Below are distance to the site's neighbours and change in volume per atom of 12 point defects in crystals that contain silicon. We calculated them with CP2K at the PBE level.

```
crystal	crystal structure	defect	mean distance to neighbours (Å)	change in volume (%)
TiCoSi	P-62m	11.1% Ge	2.499	0.8
Si8Ge3C5	P-4	N-doped, cell of 32 atoms	2.074	-0.2
SiGe3	P-4m2	In-doped, cell of 32 atoms	2.607	2.0
Si3Ge3N8	Pm	12.5% O	1.924	2.2
SiGe2Sn	Pmm2	8.33% As	2.567	1.0
Ta3NiSi4	Pm	25% As	2.663	4.6
SiGe	zinc blende	12.5% Bi	2.721	6.5
Si3Ge5C2	Cm	20% Sb	2.665	5.2
SiGe5	R3	Ga-doped, cell of 24 atoms	2.476	0.5
ZrTi2NbSi4	Pm	25% Ge	2.678	2.2
Si4Ge3C	Amm2	S-doped, cell of 32 atoms	2.703	3.5
Si3Ge2C	Imm2	10% P	2.345	-1.0
```

The largest change in volume per atom in the table belongs to SiGe with 12.5% Bi, at 6.5 %. The smallest belongs to Si3Ge2C with 10% P, at -1.0 %. On the whole, the change in volume per atom is larger in crystals whose distance to the site's neighbours is larger. The tendency does not hold for TiCoSi with 11.1% Ge compared with Si3Ge3N8 with 12.5% O. TiCoSi with 11.1% Ge has the larger distance to the site's neighbours, 2.499 Å against 1.924 Å. Its change in volume per atom of 0.8 % is still smaller than the 2.2 % of Si3Ge3N8 with 12.5% O. Another exception is ZrTi2NbSi4 with 25% Ge compared with Ta3NiSi4 with 25% As. The larger distance to the site's neighbours belongs to ZrTi2NbSi4 with 25% Ge, with 2.678 Å versus 2.663 Å for Ta3NiSi4 with 25% As. The change in volume per atom of ZrTi2NbSi4 with 25% Ge is still smaller, at 2.2 % versus 4.6 % for Ta3NiSi4 with 25% As.